We ran PBEsol calculations in the unnamed plane-wave code for 12 point defects in crystals that contain copper, and the table gives their defect formation energy, maximum shift of a host atom and density of states near the Fermi level.

\begin{tabular}{lrrrrr}
\hline
crystal & crystal structure & defect & defect formation energy (eV) & max. shift of a host atom (Å) & DOS within 0.4 eV of the Fermi level (states/eV per atom) \\
\hline
NbCuPd6 & P4/mmm & Nb vacancy, cell of 31 atoms & 3.774 & 0.02 & 0.95 \\
Y2InCu & P4/mmm & Cu-on-In antisite, cell of 32 atoms & 0.505 & 0.11 & 0.87 \\
CuRh2Se4 & spinel & Rh-on-Cu antisite, cell of 28 atoms & 0.122 & 0.02 & 0.47 \\
In5CuSe8 & F-43m & Cu-on-In antisite (4-fold site), cell of 28 atoms & 1.665 & 0.17 & 0.47 \\
Al5NiCu & R3m & Ni-on-Cu antisite, cell of 28 atoms & -0.576 & 0.05 & 0.40 \\
Al7Cu & P2/m & Cu-on-Al antisite (site 5 of 5), cell of 32 atoms & -0.247 & 0.12 & 0.38 \\
Zn2NiCu & Pmmm & Cu-on-Ni antisite, cell of 32 atoms & 0.348 & 0.03 & 0.37 \\
Al3CuRu2 & P4/mmm & Al-on-Cu antisite, cell of 24 atoms & 0.381 & 0.12 & 0.36 \\
Cu3AsS4 & P-43m & Cl interstitial, cell of 33 atoms & 1.365 & 2.53 & 0.35 \\
CuGeAsSe & R3m & Se interstitial, cell of 29 atoms & 1.667 & 1.22 & 0.31 \\
AlCuAg & Imm2 & Ag vacancy, cell of 26 atoms & 0.931 & 0.30 & 0.25 \\
Ba2LuCu3O6 & P4/mmm & Lu interstitial, cell of 49 atoms & -0.666 & 0.75 & 0.17 \\
\hline
\end{tabular}

In most pairs, the crystal with the larger maximum shift of a host atom has the lower density of states near the Fermi level. An exception appears with the Cu-on-In antisite in In5CuSe8 (maximum shift of a host atom 0.17 Å, density of states near the Fermi level 0.47 states/eV per atom) and the Cu-on-Ni antisite in Zn2NiCu (maximum shift of a host atom 0.03 Å, density of states near the Fermi level 0.37 states/eV per atom): the crystal with the larger maximum shift of a host atom, the Cu-on-In antisite in In5CuSe8, has the higher density of states near the Fermi level.